For each of 17 crystals of space group Imma, the density and volume per atom were calculated with SevenNet-l3i5 using SevenNet 0.13.0 and are given in the table below.

\begin{tabular}{lrr}
\hline
crystal & density (g/cm³) & volume per atom (Å³) \\
\hline
CsTeSeO6 & 5.392 & 14.9 \\
ScAl2InN4 & 5.353 & 10.5 \\
Si2Sn & 3.918 & 24.7 \\
AlInCdO4 & 6.003 & 12.6 \\
YAlO3 & 5.208 & 10.5 \\
SrZrO3 & 5.235 & 14.4 \\
LaLuZr2O7 & 6.616 & 13.9 \\
SrRuO3 & 6.242 & 12.6 \\
BaSnO3 & 6.875 & 14.7 \\
ScGaN2 & 5.500 & 10.8 \\
TaCoIr & 16.670 & 14.3 \\
SrTiO3 & 4.975 & 12.2 \\
CoIrW & 17.457 & 13.8 \\
SrHfO3 & 7.496 & 13.9 \\
FeCo & 8.275 & 11.5 \\
Sn4Se3S & 5.703 & 27.1 \\
BaZrPb2Se7 & 5.640 & 32.0 \\
\hline
\end{tabular}

Series with one element exchanged down a group: SrTiO3 12.2 Å³, SrZrO3 14.4 Å³, SrHfO3 13.9 Å³. The volume per atom follows no single direction. Sorting by density gives no clear ordering of the volume per atom. Density (g/cm³) = 1.6605 × mean atomic mass (u) / volume per atom (Å³). The 3 crystals that contain selenium have a mean volume per atom of 24.7 Å³. The others average 13.6 Å³.